The table contains 9 crystals of space group R32 that contain oxygen together with their density and minimum direct gap, which were calculated with r2SCAN in VASP.

```
crystal,density (g/cm³),minimum direct gap (eV)
SrHfGa2O6,7.515,4.128
ZrIn2SnO6,6.615,1.797
SrAl2SnO6,5.686,1.272
ZnSiO3,5.297,4.398
AlGaO3,5.284,5.058
MgSiO3,3.866,6.338
CsBe2BO3F2,3.355,6.702
RbBe2BO3F2,2.961,6.799
KBe2BO3F2,2.448,6.994
```

The largest minimum direct gap in the table was found for KBe2BO3F2, at 6.994 eV, while the smallest minimum direct gap was that of SrAl2SnO6, at 1.272 eV. Crystals with a larger minimum direct gap tended to have a lower density. This did not hold for SrHfGa2O6 and SrAl2SnO6. The minimum direct gap of SrHfGa2O6 was larger, 4.128 eV against 1.272 eV, yet its density was higher, 7.515 g/cm³ against 5.686 g/cm³. Averaged over the 3 crystals that contain boron, the minimum direct gap was 6.832 eV. For the other crystals it was 3.832 eV.